Listed below are 8 sheets that contain iodine with their electron affinity and band gap, all calculated with r2SCAN+D3(BJ) in the unnamed code.

```
crystal           form  electron affinity (eV)  band gap (eV)
MgI2          3 layers                     2.5          4.245
LaYI2O2   single layer                     2.6          4.125
ZnI2          3 layers                     3.2          3.049
Ga2SnI6       4 layers                     3.6          2.258
BiSbS2I2      2 layers                     3.9          1.961
HfTe2I2   single layer                     4.1          1.401
ThTe2I2       2 layers                     4.3          1.399
NbI2O         3 layers                     4.4          1.113
```

NbI2O has the largest electron affinity in the table, at 4.4 eV, and MgI2 the smallest, at 2.5 eV. Without a single exception, the ranking by electron affinity is the ranking by band gap turned around.